Computed values of elastic constant C13, bulk modulus and lattice parameter a for crystals of space group P-4m2

The table lists the elastic constant C13, bulk modulus and lattice parameter a of 11 crystals of space group P-4m2, calculated with EAM in LAMMPS.

| crystal | C13 (GPa) | bulk modulus (GPa) | a (Å) |
|---|---|---|---|
| Fe3Co2Pt7 | 213.94 | 242 | 3.76 |
| Fe3Pd3Pt2 | 193.09 | 215 | 3.79 |
| Co3Pt3Mo2 | 194.47 | 209 | 3.81 |
| Co3Ni3Pt2 | 179.11 | 200 | 3.60 |
| Fe2Ni3Pt3 | 177.37 | 195 | 3.66 |
| FeCo3Ni3Pt | 163.00 | 179 | 3.60 |
| Fe2Co3Au3 | 147.70 | 164 | 3.76 |
| Fe2Co3Ni3 | 143.12 | 160 | 3.55 |
| AlFeCo3Pd3 | 139.15 | 158 | 3.78 |
| Cu7Ag2Pt3 | 123.10 | 135 | 3.72 |
| Fe2Co3Cu3 | 115.73 | 129 | 3.60 |

The bulk modulus and the elastic constant C13 mostly rise together: crystals with a higher bulk modulus usually show a higher elastic constant C13. Fe3Pd3Pt2 and Co3Pt3Mo2 go against this tendency: Fe3Pd3Pt2 has the higher bulk modulus of the two (215 GPa against 209 GPa), yet its elastic constant C13, 193.09 GPa, is lower than that of Co3Pt3Mo2, 194.47 GPa. The bulk modulus ranges from 129 GPa for Fe2Co3Cu3 to 242 GPa for Fe3Co2Pt7.